Below are the Young's modulus, Poisson's ratio and mean nearest-neighbour distance of 9 crystals that contain calcium. Each value was computed with SevenNet-l3i5 in SevenNet.

| crystal | structure | Young's modulus (GPa) | Poisson's ratio | mean nearest-neighbour distance (Å) |
|---|---|---|---|---|
| SrCaHf2O4F4 | Pm | 135.07 | 0.31 | 2.1650 |
| K2CaF4 | I4/mmm | 51.72 | 0.26 | 2.3287 |
| Ca4Zr4S11O | P1 | 79.26 | 0.29 | 2.5143 |
| Na4CaCS | P-6m2 | 16.79 | 0.42 | 2.6637 |
| CaMgGe | half-Heusler | 68.07 | 0.26 | 2.9442 |
| SrCa2Sb2 | P-3m1 | 30.68 | 0.35 | 3.2224 |
| CaSn3 | Cu3Au type | 22.20 | 0.41 | 3.3789 |
| Ca3Ga | Fm-3m | 9.64 | 0.44 | 3.3908 |
| SrCa3 | Cu3Au type | 17.06 | 0.30 | 4.0029 |

With some exceptions, the crystals with higher Young's moduli are those with smaller mean nearest-neighbour distances. Compare SrCa2Sb2 (Young's modulus 30.68 GPa, mean nearest-neighbour distance 3.2224 Å) with Na4CaCS (Young's modulus 16.79 GPa, mean nearest-neighbour distance 2.6637 Å). The Young's modulus is higher for SrCa2Sb2, but the mean nearest-neighbour distance is larger, contrary to the tendency.

Of the crystals listed, SrCa3 has the largest mean nearest-neighbour distance, 4.0029 Å, and SrCaHf2O4F4 has the smallest, 2.1650 Å. Na4CaCS and SrCa3 have nearly the same Young's modulus (16.79 GPa and 17.06 GPa) but clearly different mean nearest-neighbour distances (2.6637 Å and 4.0029 Å).

Such calculations leave open whether all these crystals can be made. Several of them exist only on paper.